# Density, formation energy and lattice parameter a of crystals of space group Imma that contain tungsten

For 8 crystals of space group Imma that contain tungsten, I calculated density, formation energy and lattice parameter a with PET-OMAD-S in UPET, and the table collects them.

| crystal | density (g/cm³) | formation energy (eV/atom) | a (Å) |
|---|---|---|---|
| HfWC2 | 14.450 | -0.465 | 6.30 |
| TiTaW | 13.725 | 0.004 | 5.20 |
| ZrNbW | 10.809 | -0.027 | 5.39 |
| ZrVW | 10.591 | -0.077 | 5.25 |
| WSnTe4 | 7.186 | 0.025 | 7.11 |
| HfWS4 | 7.172 | -1.020 | 6.53 |
| WSnSe4 | 6.825 | -0.299 | 6.81 |
| WSnS4 | 5.381 | -0.472 | 6.57 |

Mostly, the crystals with a larger lattice parameter a show a lower density. An exception shows up with HfWC2, whose lattice parameter a of 6.30 Å is larger than that of ZrVW (5.25 Å). Its density, 14.450 g/cm³, is nonetheless higher than the 10.591 g/cm³ of ZrVW. For the 3 entries that contain tin, the mean lattice parameter a comes to 6.83 Å. The remaining crystals average 5.73 Å.